We calculated the mean nearest-neighbour distance and density of 8 crystals of space group P6_3/mmc that contain chromium with SevenNet-0, using SevenNet 0.13.0, and collect the values below. The mean atomic mass column is computed from the chemical formula alone.

| crystal | mean atomic mass (u) | mean nearest-neighbour distance (Å) | density (g/cm³) |
|---|---|---|---|
| CrN | 33 | 2.02 | 6.74 |
| LaCrO3 | 48 | 2.09 | 5.42 |
| CrMoN2 | 44 | 2.09 | 7.84 |
| CrMo2N | 64 | 2.27 | 8.80 |
| CrSi | 40 | 2.37 | 3.78 |
| TiCr2 | 51 | 2.53 | 6.25 |
| NbCr2 | 66 | 2.58 | 7.75 |
| LaCrGe3 | 82 | 2.64 | 7.05 |

In most pairs of crystals, the one with the larger mean nearest-neighbour distance also has the higher mean atomic mass. CrSi and LaCrO3 go against this tendency. CrSi has the larger mean nearest-neighbour distance (2.37 Å against 2.09 Å), yet its mean atomic mass, 40 u, is lower than that of LaCrO3, 48 u.